Calculations with PBE in FLEUR MaX-R8.1 supply the density of states near the Fermi level and net spin moment per atom of 7 films that contain palladium, which the following table sets side by side. We take the structures as relaxed with PBEsol and do not relax them again.

| crystal | film | DOS within 0.2 eV of the Fermi level (states/eV per atom) | net moment per atom (μB) |
|---|---|---|---|
| Co3Pd2(0001) | 10 Å, Pd at the surface | 1.1 | 1.092 |
| FeCoPd(0001) | 12 Å, Pd at the surface | 0.8 | 1.510 |
| Fe2Pd7(311) | 10 Å, Fe at the surface | 1.1 | 0.976 |
| CoPd(001) | 9 Å, Pd at the surface | 1.2 | 1.135 |
| CrPdSb2(10-10) | 7 Å, Sb at the surface | 0.5 | 0.765 |
| FePdRh2(110) | 8 Å, Fe at the surface | 1.3 | 1.115 |
| MnCoNiPd(110) | 8 Å, Co at the surface | 1.0 | 1.628 |

Between CrPdSb2(10-10), at 0.5 states/eV per atom, and FePdRh2(110), at 1.3 states/eV per atom, lie the densities of states near the Fermi level of all the other crystals. We find no obvious pattern linking the density of states near the Fermi level to the net spin moment per atom across the table.